Here are 11 films with (100) faces that contain boron with their net spin moment per atom and density of states near the Fermi level, calculated with PBEsol using VASP.

```json
[
  {"crystal": "Fe2B(100)", "crystal structure": "I4/mcm", "film": "7.5 Å", "net moment per atom (μB)": 1.265, "DOS within 0.2 eV of the Fermi level (states/eV per atom)": 0.88},
  {"crystal": "Co3B(100)", "crystal structure": "Pnma", "film": "7.6 Å", "net moment per atom (μB)": 0.888, "DOS within 0.2 eV of the Fermi level (states/eV per atom)": 1.01},
  {"crystal": "MnFeB2(100)", "crystal structure": "–", "film": "7 Å, Fe at the surface", "net moment per atom (μB)": 0.777, "DOS within 0.2 eV of the Fermi level (states/eV per atom)": 0.50},
  {"crystal": "Mn5Fe3Os2B10(100)", "crystal structure": "–", "film": "7 Å, Os at the surface", "net moment per atom (μB)": 0.761, "DOS within 0.2 eV of the Fermi level (states/eV per atom)": 0.46},
  {"crystal": "Mn2AlB2(100)", "crystal structure": "Cmmm", "film": "5.7 Å", "net moment per atom (μB)": 0.519, "DOS within 0.2 eV of the Fermi level (states/eV per atom)": 0.54},
  {"crystal": "MnCoB2(100)", "crystal structure": "Pmn2_1", "film": "9.0 Å", "net moment per atom (μB)": 0.504, "DOS within 0.2 eV of the Fermi level (states/eV per atom)": 0.51},
  {"crystal": "PrNi2B2C(100)", "crystal structure": "I4/mmm", "film": "3.6 Å", "net moment per atom (μB)": 0.344, "DOS within 0.2 eV of the Fermi level (states/eV per atom)": 1.62},
  {"crystal": "FeCoB2(100)", "crystal structure": "Pmn2_1", "film": "7.5 Å", "net moment per atom (μB)": 0.274, "DOS within 0.2 eV of the Fermi level (states/eV per atom)": 0.60},
  {"crystal": "Zr3MnCo2B3C3(100)", "crystal structure": "–", "film": "10 Å, Mn at the surface", "net moment per atom (μB)": 0.229, "DOS within 0.2 eV of the Fermi level (states/eV per atom)": 0.51},
  {"crystal": "Zr3FeCo2B3C3(100)", "crystal structure": "–", "film": "10 Å, Fe at the surface", "net moment per atom (μB)": 0.136, "DOS within 0.2 eV of the Fermi level (states/eV per atom)": 0.56},
  {"crystal": "Ti3BSe2(100)", "crystal structure": "–", "film": "10 Å, B at the surface", "net moment per atom (μB)": 0.079, "DOS within 0.2 eV of the Fermi level (states/eV per atom)": 0.73}
]
```

Between the density of states near the Fermi level and the net spin moment per atom there is no clear connection in these results. Looking at net spin moment per atom, Fe2B(100) comes out highest at 1.265 μB and Ti3BSe2(100) lowest at 0.079 μB. On average, the net spin moment per atom is 0.236 μB for the 3 crystals that contain carbon and 0.633 μB for the others.